**Computed density, volume per atom and formation energy for a set of crystals of space group Pm**

In this example, 6 crystals of space group Pm are compared. Their density, volume per atom and formation energy were calculated with PBEsol, using GPAW 26.7.0.

\begin{tabular}{lrrr}
\hline
crystal & density (g/cm³) & volume per atom (Å³) & formation energy (eV/atom) \\
\hline
Zr4GeBi7 & 10.56 & 24.91 & -0.381 \\
Cu2Ag3AuSn2 & 10.82 & 16.98 & -0.011 \\
Ir4Si3Ge & 13.36 & 14.38 & -0.610 \\
Ru3Mo3P2 & 9.66 & 14.03 & -0.168 \\
Si2Ge3C3 & 4.69 & 13.73 & 0.416 \\
CoNi2PtSi4 & 7.99 & 12.57 & -0.630 \\
\hline
\end{tabular}

For Zr4GeBi7, the volume per atom is largest in the table, at 24.91 Å³. For CoNi2PtSi4, it is smallest, at 12.57 Å³. A higher density mostly goes with a larger volume per atom in this table, but not in every case. Not all crystals follow the trend, as Ir4Si3Ge and Zr4GeBi7 show. The density is higher for Ir4Si3Ge (13.36 g/cm³ versus 10.56 g/cm³), but the volume per atom of Ir4Si3Ge, 14.38 Å³, is smaller than that of Zr4GeBi7, 24.91 Å³. The relation used here is simple: density is the mean atomic mass divided by the volume per atom. For a mass in u and a volume in Å³, the value in g/cm³ is found by multiplying by 1.6605.